### Longitudinal speed of sound, shear modulus and Poisson's ratio for crystals that contain aluminium

The table lists longitudinal speed of sound, shear modulus and Poisson's ratio for 16 crystals that contain aluminium, calculated with PET-MAD-S 1.6 in UPET. Mean atomic masses come from the formulas, not from the calculations.

| crystal | structure | longitudinal speed of sound (km/s) | shear modulus (GPa) | mean atomic mass (u) | Poisson's ratio |
|---|---|---|---|---|---|
| AlGa3BiSb3 | Pmm2 | 3.848 | 27.3 | 101 | 0.26 |
| AlInSbAs | P3m1 | 4.236 | 25.3 | 85 | 0.30 |
| Nb6AlGa | P-4m2 | 5.090 | 52.4 | 82 | 0.32 |
| Ti2AlGa | Pmmm | 6.316 | 68.2 | 48 | 0.25 |
| Al2B2PN3 | Cm | 9.312 | 66.0 | 19 | 0.31 |
| Al4RuOs | Pmc2_1 | 6.194 | 102.8 | 67 | 0.24 |
| Al2Pb | Immm | 3.225 | 12.6 | 87 | 0.39 |
| Sc4AlGa3N8 | P-4 | 7.565 | 62.5 | 33 | 0.33 |
| TiTaAl6 | Cmmm | 6.836 | 98.6 | 49 | 0.16 |
| Al3InAs4 | P-43m | 5.108 | 35.2 | 62 | 0.27 |
| Al2HgTe4 | I-4 | 3.127 | 17.7 | 109 | 0.26 |
| AlInAs2 | P3m1 | 4.697 | 31.6 | 73 | 0.28 |
| AlIn4Sb2P3 | R3m | 4.313 | 26.0 | 82 | 0.30 |
| AlGa2Au3Te6 | Cm | 3.169 | 14.7 | 127 | 0.36 |
| AlIn3Sb2P2 | Amm2 | 4.264 | 25.9 | 85 | 0.30 |
| AlGaSe3 | C2/m | 4.687 | 33.1 | 67 | 0.28 |

The longitudinal speed of sound and the shear modulus tend to rise together: a higher longitudinal speed of sound mostly comes with a higher shear modulus. The trend fails for Al2B2PN3 against Al4RuOs. Longitudinal speed of sound: 9.312 km/s and 6.194 km/s. Shear modulus: 66.0 GPa and 102.8 GPa. So Al2B2PN3 has the higher longitudinal speed of sound, yet its shear modulus is lower. Al2Pb is also an exception. Its longitudinal speed of sound is higher than that of Al2HgTe4 (3.225 km/s against 3.127 km/s), yet its shear modulus is lower (12.6 GPa against 17.7 GPa). Al4RuOs has the highest shear modulus in the table, 102.8 GPa, and Al2Pb the lowest, 12.6 GPa.